Using MACE at the MACE-MPA-0+D3(BJ) level, we calculated the mean nearest-neighbour distances of 8 crystals that contain magnesium. The values are listed below. Unlike the other columns, the mean atomic mass was not calculated. It is fixed by the formula of each crystal. These results do not show whether each crystal can be made, and a number of them are purely hypothetical.

```
crystal           mean atomic mass (u)  mean nearest-neighbour distance (Å)
MgIn2Se4 (R-3m)                     81                                2.587
MgZnSiGeO6 (Cc)                     29                                1.756
Mg7SiN6 (Ibam)                      20                                1.966
Mg5ZnO6 (P31m)                      24                                1.969
Mg2SiO4 (spinel)                    20                                1.789
Mg2Zn2SeS3 (Cm)                     44                                2.377
Mg4Se3S (Pm-3m)                     46                                2.677
Mg3ZnSi4N8 (P1)                     23                                1.823
```

Crystals with a larger mean nearest-neighbour distance tend to have a higher mean atomic mass as well, although the trend is not perfect. Mg7SiN6 and MgZnSiGeO6 go against this tendency. The mean nearest-neighbour distance is larger for Mg7SiN6 (1.966 Å) than for MgZnSiGeO6 (1.756 Å), whereas the mean atomic mass of Mg7SiN6, 20 u, is lower than that of MgZnSiGeO6, 29 u.